### A table of formation energy and density of states near the Fermi level for crystals of space group R-3m

Here we look at 15 crystals of space group R-3m. Their formation energy and density of states near the Fermi level, as listed below, are results of calculations with PBE, performed in VASP 6.6.1. The column of mean atomic masses requires no calculation of this kind, since it is determined by the formula alone.

| crystal | mean atomic mass (u) | formation energy (eV/atom) | DOS within 0.2 eV of the Fermi level (states/eV per atom) |
|---|---|---|---|
| Al4SiC2 | 22.9 | 0.002 | 0.2 |
| NiPdSi4 | 46.2 | -0.251 | 0.3 |
| TiV | 49.4 | 0.195 | 1.7 |
| Ga3Ge2 | 70.9 | 0.139 | 0.4 |
| Co3Pd2 | 77.9 | 0.091 | 1.0 |
| Ni4CuPdSn2 | 80.3 | -0.187 | 0.6 |
| Ta4VC5 | 83.5 | -0.595 | 0.4 |
| Hf3TaC4 | 95.6 | -0.947 | 0.2 |
| GdYAs2 | 99.0 | -1.552 | 0.1 |
| CaAg4Sb2 | 102.2 | -0.283 | 0.2 |
| La2AlAg5 | 105.5 | -0.238 | 0.6 |
| AgPd | 107.1 | -0.058 | 0.5 |
| TaNb | 136.9 | 0.281 | 1.4 |
| Au3Pd3Sb2 | 144.2 | -0.188 | 0.4 |
| FeAu4 | 168.7 | 0.084 | 0.6 |

Among these crystals, the density of states near the Fermi level is highest for TiV and lowest for GdYAs2, with values of 1.7 states/eV per atom and 0.1 states/eV per atom respectively. Broadly speaking, the density of states near the Fermi level increases with the formation energy in this set, so that a higher formation energy generally means a higher density of states near the Fermi level. The trend does not hold for Al4SiC2 and Ta4VC5. Although the formation energy of Al4SiC2 is higher (0.002 eV/atom compared with -0.595 eV/atom), its density of states near the Fermi level of 0.2 states/eV per atom is lower than the 0.4 states/eV per atom of Ta4VC5.